In this section we look at 10 point defects in crystals that contain tellurium, whose density of states near the Fermi level and distance to the site's neighbours were calculated with PBE+D3(BJ) in VASP and are given in the table below.

| crystal | crystal structure | defect | DOS within 0.4 eV of the Fermi level (states/eV per atom) | mean distance to neighbours (Å) |
|---|---|---|---|---|
| GaTe | P6_3/mmc | Si-doped, cell of 32 atoms | 0.113 | 2.5919 |
| HfTeS | P3m1 | As-doped, cell of 27 atoms | 0.195 | 2.6121 |
| Sn2TeS3 | P3m1 | As-doped, cell of 24 atoms | 0.236 | 2.7000 |
| ZrSnTeS3 | P3m1 | Bi-doped, cell of 36 atoms | 0.256 | 2.7776 |
| WTe2 | Pmn2_1 | 12.5% I | 0.305 | 2.8504 |
| Sn2TeSeS2 | P3m1 | 25% As | 0.413 | 2.7523 |
| ZrTe2 | CdI2 type | 25% Ta, +1.5% biaxial strain in the (0001) plane | 0.429 | 2.8331 |
| NbInTe2Se2 | P2/m | 25% I | 0.448 | 3.0081 |
| TiSnTe4 | P3m1 | Al-doped, cell of 24 atoms | 0.560 | 2.7662 |
| Nb2TeSe3 | P3m1 | 16.7% Sb, +1% biaxial strain in the (0001) plane | 0.779 | 2.9073 |

In most cases, a crystal with a higher density of states near the Fermi level also has a larger distance to the site's neighbours, though this should be read as a tendency rather than a strict rule. The tendency does not hold for Al-doped TiSnTe4 and WTe2 with 12.5% I. With a higher density of states near the Fermi level (0.560 states/eV per atom against 0.305 states/eV per atom), Al-doped TiSnTe4 still has a smaller distance to the site's neighbours (2.7662 Å against 2.8504 Å). A further exception appears when we compare Sn2TeSeS2 with 25% As with Bi-doped ZrSnTeS3. Although Sn2TeSeS2 with 25% As has a higher density of states near the Fermi level than Bi-doped ZrSnTeS3, 0.413 states/eV per atom as opposed to 0.256 states/eV per atom, its distance to the site's neighbours is smaller, at 2.7523 Å compared with 2.7776 Å.